We ran PBEsol calculations in GPAW on 13 crystals of space group P2_13, and what you see in the table are the resulting density of states near the Fermi level, lattice parameter a and density.

| crystal | DOS within 0.2 eV of the Fermi level (states/eV per atom) | a (Å) | density (g/cm³) |
|---|---|---|---|
| GaPt | 0.22 | 4.91 | 14.85 |
| WGe | 0.62 | 4.95 | 14.01 |
| PtGe | 0.31 | 5.05 | 13.84 |
| PtSi | 0.23 | 4.91 | 12.54 |
| HfSn | 0.84 | 5.59 | 11.28 |
| RhGe | 0.27 | 4.86 | 10.13 |
| MoGe | 0.73 | 4.94 | 9.27 |
| FeGe | 0.84 | 4.61 | 8.71 |
| PdSi | 0.32 | 4.83 | 7.93 |
| MoSi | 0.68 | 4.84 | 7.27 |
| NiSi | 0.33 | 4.48 | 6.43 |
| CrSi | 1.05 | 4.56 | 5.62 |
| AlFe | 0.99 | 4.63 | 5.53 |

Now compare density with density of states near the Fermi level: crystals with a higher density mostly have a lower density of states near the Fermi level. Against the trend, HfSn has a higher density than NiSi, 11.28 g/cm³ against 6.43 g/cm³, and a density of states near the Fermi level that is higher, 0.84 states/eV per atom against 0.33 states/eV per atom.